## Effective hole mass and mean nearest-neighbour distance of crystals of space group Pm

Calculations with PBEsol in GPAW 26.7.0 provide the effective hole mass and mean nearest-neighbour distance of the 8 crystals of space group Pm shown in the table below.

| crystal | hole mass (mₑ) | mean nearest-neighbour distance (Å) |
|---|---|---|
| Al2In2SbAsP2 | 0.145 | 2.477 |
| Zn2TeSe | 0.196 | 2.486 |
| ZnCd3Se2S2 | 0.237 | 2.466 |
| Al5SbAsP3 | 0.334 | 2.407 |
| Mg2ZnCdS3O | 0.617 | 2.178 |
| ZnAl2GeN4 | 0.687 | 1.877 |
| Si3GeC2N8 | 1.079 | 1.605 |
| Rb2TaNbO6 | 1.647 | 2.094 |

In general, the mean nearest-neighbour distance decreases as the effective hole mass increases, although the correspondence is not strict. Zn2TeSe departs from this tendency. Its effective hole mass is larger than that of Al2In2SbAsP2 (0.196 mₑ against 0.145 mₑ), yet its mean nearest-neighbour distance is larger (2.486 Å against 2.477 Å). Zn2TeSe stands at the upper end of the range, with a mean nearest-neighbour distance of 2.486 Å, and Si3GeC2N8 at the lower end, with 1.605 Å.

Calculations of this kind do not establish whether all of these crystals can be made, and some of them exist only on paper.